**Worked example: elastic constant C11, elastic constant C13 and Debye temperature of crystals that contain gallium**

The elastic constant C11, elastic constant C13 and Debye temperature of 12 crystals that contain gallium appear in the table that follows. They come from calculations with SevenNet-l3i5, carried out in SevenNet.

| crystal | structure | C11 (GPa) | C13 (GPa) | elastic Debye temperature (K) |
|---|---|---|---|---|
| GaInSb2 | R3m | 56 | 20 | 171 |
| LiGa2CuSe4 | I-4 | 60 | 36 | 235 |
| AlGa2Sb2As | P3m1 | 68 | 27 | 224 |
| AlGa3Sb3P | P3m1 | 70 | 29 | 228 |
| Ga6InSb5P2 | R3m | 70 | 26 | 215 |
| Ga2CuAuSe4 | I-4 | 73 | 49 | 190 |
| Ga4Sb2AsP | R3m | 87 | 29 | 248 |
| AlGa2In2As5 | R3m | 93 | 34 | 262 |
| AlGa4As4N | I-4m2 | 102 | 54 | 285 |
| GaBiO3 | P6_3/mmc | 184 | 134 | 334 |
| YGaO3 | P6_3cm | 211 | 132 | 511 |
| AlGaFePd | P4mm | 262 | 185 | 374 |

Of all the crystals listed, YGaO3 has the highest Debye temperature (511 K) and GaInSb2 the lowest (171 K). Crystals with a higher elastic constant C11 tend, on the whole, to have a higher Debye temperature as well. Compare Ga2CuAuSe4 with LiGa2CuSe4: Ga2CuAuSe4 has the higher elastic constant C11, 73 GPa as against 60 GPa, and yet its Debye temperature (190 K) is lower than that of LiGa2CuSe4 (235 K). Averaged over the 5 crystals that contain antimony, the Debye temperature comes to 217 K, compared with 313 K for the rest.